# Volume per atom and formation energy of crystals of space group P-3m1 that contain carbon from calculation

This table gives the volume per atom and formation energy of 19 crystals of space group P-3m1 that contain carbon. Every value was computed with MACE-MPA-0 using MACE.

```json
[
  {"crystal": "Rb4PdPtC4", "volume per atom (Å³)": 25.8, "formation energy (eV/atom)": -0.082},
  {"crystal": "K2PtC2", "volume per atom (Å³)": 24.4, "formation energy (eV/atom)": -0.156},
  {"crystal": "Na2PtC2", "volume per atom (Å³)": 18.9, "formation energy (eV/atom)": -0.115},
  {"crystal": "TiTaAlC", "volume per atom (Å³)": 14.1, "formation energy (eV/atom)": -0.666},
  {"crystal": "Nb6CN2", "volume per atom (Å³)": 13.8, "formation energy (eV/atom)": -0.702},
  {"crystal": "Ti4Al2CN", "volume per atom (Å³)": 13.5, "formation energy (eV/atom)": -0.970},
  {"crystal": "Zr2CN", "volume per atom (Å³)": 12.7, "formation energy (eV/atom)": -1.335},
  {"crystal": "TaVC", "volume per atom (Å³)": 12.5, "formation energy (eV/atom)": -0.530},
  {"crystal": "Zr2TaC3", "volume per atom (Å³)": 12.4, "formation energy (eV/atom)": -0.839},
  {"crystal": "Zr4Nb2CN5", "volume per atom (Å³)": 11.8, "formation energy (eV/atom)": -1.353},
  {"crystal": "ZrTa2C3", "volume per atom (Å³)": 11.7, "formation energy (eV/atom)": -0.766},
  {"crystal": "Hf4Nb2CN5", "volume per atom (Å³)": 11.5, "formation energy (eV/atom)": -1.424},
  {"crystal": "Nb4CN3", "volume per atom (Å³)": 11.0, "formation energy (eV/atom)": -0.886},
  {"crystal": "Ti4Nb2CN5", "volume per atom (Å³)": 10.0, "formation energy (eV/atom)": -1.393},
  {"crystal": "VMoC2", "volume per atom (Å³)": 10.0, "formation energy (eV/atom)": -0.159},
  {"crystal": "Cr2CN", "volume per atom (Å³)": 9.4, "formation energy (eV/atom)": -0.262},
  {"crystal": "Cr2Mo2CN3", "volume per atom (Å³)": 9.3, "formation energy (eV/atom)": -0.336},
  {"crystal": "LiAgB2C2", "volume per atom (Å³)": 9.1, "formation energy (eV/atom)": -0.008},
  {"crystal": "Cr3CN2", "volume per atom (Å³)": 8.3, "formation energy (eV/atom)": -0.263}
]
```

Values of formation energy range from -1.424 eV/atom for Hf4Nb2CN5 up to -0.008 eV/atom for LiAgB2C2. Here, volume per atom and formation energy show no consistent connection. For Ti4Nb2CN5 -1.393 eV/atom, Zr4Nb2CN5 -1.353 eV/atom, Hf4Nb2CN5 -1.424 eV/atom, where one element moves down its group, the formation energy does not move consistently one way. For Zr2CN and TaVC, the volume per atom hardly differs (12.7 Å³ against 12.5 Å³), while the formation energy does (-1.335 eV/atom against -0.530 eV/atom).